## Point defects in crystals that contain germanium: change in volume per atom and distance to the site's neighbours

Below are calculated change in volume per atom and distance to the site's neighbours for 8 point defects in crystals that contain germanium. The values come from PET-OMat-S calculations run in UPET.

| crystal | crystal structure | defect | change in volume (%) | mean distance to neighbours (Å) |
|---|---|---|---|---|
| SiGe | Pmma | Al-doped, −1.2% biaxial strain in the (100) plane, cell of 32 atoms | 0.542 | 2.438 |
| Si5GeSn2 | R3m | Bi-doped, cell of 32 atoms | 2.908 | 2.733 |
| SiGe5C6 | P31m | 20% Al | 0.886 | 2.014 |
| SiGe2Sn | P-4m2 | 25% Ga | −2.894 | 2.489 |
| TiGe3O8 | Cmmm | N-doped, cell of 24 atoms | 0.748 | 1.960 |
| Mg2Ge | antifluorite | Ag-doped, cell of 24 atoms | −0.031 | 2.821 |
| CaGe2 | P6_3mc | Zn-doped, cell of 24 atoms | 0.444 | 2.452 |
| Co4Si3Ge | R3 | Sn-doped, cell of 32 atoms | 2.067 | 2.661 |

Sorting by change in volume per atom leaves the distance to the site's neighbours without a recognizable pattern. Bi-doped Si5GeSn2 marks the upper end of the change in volume per atom range with 2.908 %, and SiGe2Sn with 25% Ga the lower end with −2.894 %.